# Results: change in volume per atom, maximum gap near the Fermi level and distance to the site's neighbours for antimony-doped crystals

This table holds the change in volume per atom, maximum gap near the Fermi level and distance to the site's neighbours of 13 antimony-doped crystals, calculated with rVV10 in the unnamed code.

| crystal | crystal structure | defect | change in volume (%) | max. gap near the Fermi level (eV) | mean distance to neighbours (Å) |
|---|---|---|---|---|---|
| SnPbTeSe | R3m | Sb-doped, cell of 28 atoms | -0.78 | 0.29 | 3.09 |
| BiTeF | P6_3mc | Sb-doped, cell of 24 atoms | -1.52 | 0.58 | 3.01 |
| GeBi2Te4 | R3m | Sb-doped, cell of 28 atoms | 1.45 | 0.26 | 3.00 |
| W4Te7Se | Cm | Sb-doped, cell of 24 atoms | -0.34 | 0.41 | 2.81 |
| WSe2 | P6_3/mmc | Sb-doped, cell of 24 atoms | 1.54 | 0.87 | 2.80 |
| WMoTeSe3 | Cm | Sb-doped, cell of 24 atoms | 1.01 | 0.75 | 2.80 |
| WTeSe | P6_3mc | Sb-doped, cell of 24 atoms | 0.93 | 0.61 | 2.76 |
| SiSe2 | Ibam | Sb-doped, cell of 48 atoms | 1.25 | 0.98 | 2.68 |
| GeS | Pnma | Sb-doped, cell of 32 atoms | 0.08 | 0.82 | 2.64 |
| GaS | R-3m | Sb-doped, cell of 52 atoms | 1.52 | 0.72 | 2.61 |
| SiS2 | Ibam | Sb-doped, cell of 36 atoms | 2.23 | 1.83 | 2.54 |
| CuSiO3 | Pmma | Sb-doped, cell of 40 atoms | 7.63 | 1.37 | 2.14 |
| PbO | P6_3mc | Sb-doped, cell of 32 atoms | -1.04 | 1.29 | 2.12 |

Sb-doped SnPbTeSe has the largest distance to the site's neighbours in the table, 3.09 Å, and Sb-doped PbO has the smallest distance to the site's neighbours, 2.12 Å. On the whole, the distance to the site's neighbours is smaller where the maximum gap near the Fermi level is larger. Sb-doped WSe2 and Sb-doped GaS go against this. Sb-doped WSe2 has the larger maximum gap near the Fermi level of the two, 0.87 eV compared with 0.72 eV, but its distance to the site's neighbours, 2.80 Å, is larger than the 2.61 Å of Sb-doped GaS. The 6 crystals that contain tellurium have a mean distance to the site's neighbours of 2.91 Å, the others one of 2.50 Å.